The following 11 crystals of space group P3m1 are shown with band gaps. The calculations used PBEsol+SOC and were run in GPAW. The crystal structures used here were relaxed beforehand with PBEsol. Unlike the other values, the mean atomic mass follows directly from the formula.

```
crystal    mean atomic mass (u)  band gap (eV)
Cd2SeS                       84          0.542
AlBN2                        16          4.033
InBN2                        38          0.800
GaBPN                        31          0.463
GaBN2                        27          3.380
Mg2SeS                       40          2.618
Ni4Ag5Sn3                    94          0.000
Si3Ge4Sn                     62          0.000
Cu2AsBr                      70          0.000
Al2InSb3                     89          0.386
GaAlP2                       40          1.393
```

Going down the group in AlBN2 4.033 eV, GaBN2 3.380 eV, InBN2 0.800 eV, the band gap falls at each step. The band gap and the mean atomic mass tend to run opposite. A larger band gap usually comes with a lower mean atomic mass. Mg2SeS and GaBPN go against this. The band gap of Mg2SeS is larger, 2.618 eV against 0.463 eV. Yet its mean atomic mass is higher, 40 u against 31 u. Cd2SeS and Si3Ge4Sn break the tendency too. Cd2SeS has the larger band gap, 0.542 eV against 0.000 eV. Yet its mean atomic mass is higher: 84 u against 62 u. The mean band gap is 2.169 eV for the 4 crystals that contain boron and 0.706 eV for the rest.